## Results for crystals that contain bismuth: effective electron mass and minimum direct gap

This table gives calculated values of the effective electron mass and minimum direct gap for 10 crystals that contain bismuth. The calculations used PBEsol and were carried out in GPAW 26.7.0.

| crystal | electron mass (mₑ) | minimum direct gap (eV) |
|---|---|---|
| KTi2BiO6 (Pmm2) | 1.188 | 2.9 |
| ZnSnBi2O6 (R3) | 1.064 | 3.2 |
| AgBiF4 (Cmmm) | 0.777 | 1.5 |
| Si2Bi3PO14 (P1) | 0.613 | 0.7 |
| ScAl2BiO6 (P4/mmm) | 0.542 | 2.7 |
| RbLi2BiI6 (Fm-3m) | 0.514 | 2.4 |
| TaPb2BiO6 (C2/m) | 0.428 | 2.1 |
| NaBiO3 (R-3) | 0.357 | 1.4 |
| Li3Bi (Fm-3m) | 0.346 | 1.1 |
| Al2BiSb (R3m) | 0.032 | 0.5 |

The largest minimum direct gap in the table belongs to ZnSnBi2O6, with 3.2 eV. The smallest minimum direct gap is that of Al2BiSb, with 0.5 eV. Crystals with a larger effective electron mass generally have a larger minimum direct gap as well, although the relation is not strict. A counterexample is provided by Si2Bi3PO14 and TaPb2BiO6. With an effective electron mass of 0.613 mₑ, Si2Bi3PO14 exceeds the 0.428 mₑ of TaPb2BiO6 in this respect, yet its minimum direct gap is smaller: 0.7 eV, as opposed to 2.1 eV for TaPb2BiO6.

Whether each of these crystals can be made is not settled by calculations of this type, and some have so far been described only on paper.